## Table: elastic constant C33, elastic constant C11, elastic constant C12 and Poisson's ratio of crystals of three elements

Here you find 8 crystals of three elements, each with its elastic constant C33, elastic constant C11, elastic constant C12 and Poisson's ratio. These numbers come from MACE-MPA-0 calculations run in MACE.

```
crystal          C33 (GPa)  C11 (GPa)  C12 (GPa)  Poisson's ratio
K2BrCl (P4/mmm)      44.28         44          2            0.294
CoPtSi4 (R-3m)      246.71        216        122            0.380
MgSnN2 (R3m)        258.26        220         92            0.309
Ga2InSb3 (R3)        91.20         78         35            0.282
GaInP2 (P3m1)       129.14        112         52            0.299
TaW5N6 (P3m1)       192.23        296        192            0.375
ThPbBr6 (P-31c)      25.78         20          6            0.264
CoNiPd2 (P3m1)      269.21        263        144            0.336
```

In most cases, the crystal with the higher Poisson's ratio also has the higher elastic constant C12. An exception: K2BrCl has a Poisson's ratio of 0.294 and Ga2InSb3 one of 0.282, so the Poisson's ratio of K2BrCl is higher. Even so, the elastic constant C12 of K2BrCl (2 GPa) is lower than that of Ga2InSb3 (35 GPa). The highest Poisson's ratio in the table belongs to CoPtSi4, with 0.380, and the lowest to ThPbBr6, with 0.264.